**Table of density of states near the Fermi level and net spin moment per atom for films that contain nickel**

For 9 films that contain nickel, the density of states near the Fermi level and net spin moment per atom were calculated with r2SCAN, using VASP, and are given in the following table. Before these calculations, the structures were relaxed with PBEsol.

| crystal | crystal structure | film | DOS within 0.2 eV of the Fermi level (states/eV per atom) | net moment per atom (μB) |
|---|---|---|---|---|
| Ni2Cu(0001) | – | 12 Å, Cu at the surface | 1.0 | 0.451 |
| NiCu(001) | C2/m | 11.5 Å | 1.0 | 0.223 |
| InNi3(10-10) | P6_3/mmc | 4.6 Å | 0.7 | 0.371 |
| CoNi(11-20) | WC type | 4.9 Å | 1.0 | 1.355 |
| Fe3Ni(111) | Cu3Au type | 4.0 Å | 0.9 | 2.364 |
| Ni2Cu3(110) | I4/mmm | 3.5 Å | 0.8 | 0.272 |
| FeNi(11-20) | WC type | 8.6 Å | 0.7 | 1.780 |
| Fe2Ni5(100) | C2/m | 15.0 Å | 0.9 | 1.336 |
| FeNiB2(010) | P2_1/m | 7.5 Å | 0.5 | 0.356 |

The net spin moment per atom gives no reliable indication of the density of states near the Fermi level in this set. With respect to the net spin moment per atom, the extremes are Fe3Ni(111) at 2.364 μB and NiCu(001) at 0.223 μB. Of the crystals listed, 3 contain copper. Their mean net spin moment per atom is 0.315 μB, while that of the others is 1.260 μB.